## Distance to the site's neighbours, substitution energy and change in volume per atom across point defects in crystals that contain lithium, computed values

This report covers 8 point defects in crystals that contain lithium. Their distance to the site's neighbours, substitution energy and change in volume per atom were obtained from SevenNet-l3i5+D3(BJ) calculations carried out with SevenNet.

```
crystal	crystal structure	defect	mean distance to neighbours (Å)	substitution energy (eV)	change in volume (%)
LiInI2Br2	P2/m	Ge-doped, cell of 24 atoms	2.87	1.107	-0.53
Li3Bi	P6_3/mmc	Sb-doped, cell of 24 atoms	2.87	-0.409	-1.11
Li2CdSnS4	Pmn2_1	Cl-doped, cell of 32 atoms	2.59	-0.454	1.16
Li6BrCl5	P2/m	F-doped, cell of 24 atoms	2.36	-1.462	-2.88
LiInO2	R-3m	N-doped, cell of 28 atoms	2.25	4.534	0.82
LiBiCl6	R-3	Na-doped, cell of 32 atoms	2.77	-0.086	3.13
LiHF2	R-3m	S-doped, cell of 32 atoms	1.35	5.633	6.76
LiTaO3	R3c	Rh-doped, cell of 40 atoms	2.20	5.309	1.25
```

The highest substitution energy belongs to S-doped LiHF2 (5.633 eV), the lowest substitution energy to F-doped Li6BrCl5 (−1.462 eV). The substitution energy and the change in volume per atom broadly move together here. Where the substitution energy is higher, the change in volume per atom is mostly larger too. Compare Ge-doped LiInI2Br2 with Cl-doped Li2CdSnS4. Although Ge-doped LiInI2Br2 has a higher substitution energy (1.107 eV versus −0.454 eV), its change in volume per atom is smaller (−0.53 % versus 1.16 %).

We treat the defects as neutral, and the defect energies assume that atoms are exchanged with the pure elements.